Calculated with PBEsol in VASP 6.6.1, the band gap, volume per atom, effective electron mass and formation energy of 14 crystals that contain tellurium are collected in the table below.

| crystal | band gap (eV) | volume per atom (Å³) | electron mass (mₑ) | formation energy (eV/atom) |
|---|---|---|---|---|
| Ba2TeO5 (C2/c) | 2.45 | 16.0 | 0.50 | -2.1476 |
| Sr2PdTeO6 (I4/m) | 0.91 | 13.3 | 1.32 | -1.8439 |
| Ba4Te3S (Pm-3m) | 1.54 | 39.6 | 0.36 | -1.8196 |
| WTeO6 (P4/mbm) | 0.68 | 13.1 | 0.44 | -1.5329 |
| Mg5Te2Se2S (Imm2) | 1.90 | 28.0 | 0.21 | -1.0720 |
| Mg4Te2SeS (P1) | 1.93 | 28.5 | 0.22 | -1.0401 |
| Mg2Cd2TeS3 (P3m1) | 0.33 | 25.9 | 0.15 | -0.8915 |
| Zn4TeS3 (P-4m2) | 1.06 | 21.2 | 0.14 | -0.6673 |
| MgGa2Te2Se2 (C2) | 1.44 | 28.2 | 0.17 | -0.5875 |
| Na2HgSiTeSe3 (Cm) | 0.45 | 27.2 | 0.14 | -0.5685 |
| Zn2Cd2Te2SeS (P3m1) | 0.60 | 27.2 | 0.09 | -0.5004 |
| CaCu2GeTe4 (I-42m) | 0.54 | 29.6 | 0.45 | -0.3415 |
| MgTe3 (P-42_1m) | 0.42 | 32.8 | 0.15 | -0.2281 |
| HgPbTe2 (P6_3mc) | 0.30 | 39.8 | 0.10 | -0.1053 |

Crystals with a larger effective electron mass mostly have a lower formation energy. The tendency fails for CaCu2GeTe4 and Mg2Cd2TeS3. Although CaCu2GeTe4 has the larger effective electron mass, 0.45 mₑ against 0.15 mₑ, its formation energy of -0.3415 eV/atom is higher than the -0.8915 eV/atom of Mg2Cd2TeS3.